**Point defects in crystals that contain copper: distance to the site's neighbours and maximum atomic spin moment**

For 12 point defects in crystals that contain copper, distance to the site's neighbours and maximum atomic spin moment were calculated with VASP at the PBEsol level, and the results are collected below.

| crystal | crystal structure | defect | mean distance to neighbours (Å) | max. spin moment of an atom (μB) |
|---|---|---|---|---|
| BeCu3O4 | P3m1 | 6.25% N | 1.7778 | 0.4 |
| InCuO2 | R-3m | Co-doped, cell of 28 atoms | 1.7934 | 2.0 |
| LaCuO2 | R-3m | Mg-doped, cell of 32 atoms | 1.8783 | 0.1 |
| NbCu3S4 | P-43m | Co-doped, cell of 32 atoms | 2.2493 | 1.5 |
| GaInCu2O4 | P-3m1 | Hg-doped, cell of 32 atoms | 2.2817 | 0.1 |
| CaCu2SnSe4 | I-4 | Co-doped, cell of 32 atoms | 2.3327 | 1.7 |
| Cu2ZnSnSe4 | I-4 | W-doped, cell of 40 atoms | 2.4198 | 1.2 |
| Mn3CuAs2 | P4mm | 25% P | 2.4480 | 3.1 |
| Al2Cu | antifluorite | Mn-doped, cell of 24 atoms | 2.4545 | 1.7 |
| Cu | fcc | 3.7% V | 2.5439 | 1.8 |
| Al4Co2CuIr | R-3m | Au-doped, cell of 32 atoms | 2.6009 | 0.2 |
| NiCu9 | P-6m2 | 11.1% Ag | 2.6514 | 0.1 |

No clear connection between distance to the site's neighbours and maximum atomic spin moment appears in these results. The largest distance to the site's neighbours in the table belongs to NiCu9 with 11.1% Ag, at 2.6514 Å, and the smallest to BeCu3O4 with 6.25% N, at 1.7778 Å.